## Calculated density, minimum direct gap and mean nearest-neighbour distance of crystals that contain oxygen

Each of the 8 crystals that contain oxygen below is given with its density, minimum direct gap and mean nearest-neighbour distance. These were calculated with MS2 in GPAW.

| crystal | structure | density (g/cm³) | minimum direct gap (eV) | mean nearest-neighbour distance (Å) |
|---|---|---|---|---|
| Ca3GeO | Pm-3m | 3.298 | 0.251 | 2.556 |
| InAgO2 | R-3m | 7.203 | 1.247 | 2.104 |
| Sr2NiTeO6 | C2/m | 5.186 | 2.127 | 2.033 |
| Sr2NiTeO6 | Immm | 5.264 | 2.142 | 2.059 |
| GeO2 | P3_221 | 4.266 | 3.689 | 1.766 |
| SiGeO4 | F-43m | 2.376 | 4.468 | 1.634 |
| ZrSiO4 | F-43m | 2.166 | 5.235 | 1.684 |
| ZnSO4 | I-4 | 2.994 | 5.585 | 1.563 |

In general, the larger the minimum direct gap, the smaller the mean nearest-neighbour distance. One exception is Sr2NiTeO6 (Immm) against Sr2NiTeO6 (C2/m). Sr2NiTeO6 (Immm) has the larger minimum direct gap (2.142 eV against 2.127 eV), but its mean nearest-neighbour distance is larger: 2.059 Å against 2.033 Å. The minimum direct gap ranges from 0.251 eV for Ca3GeO to 5.585 eV for ZnSO4.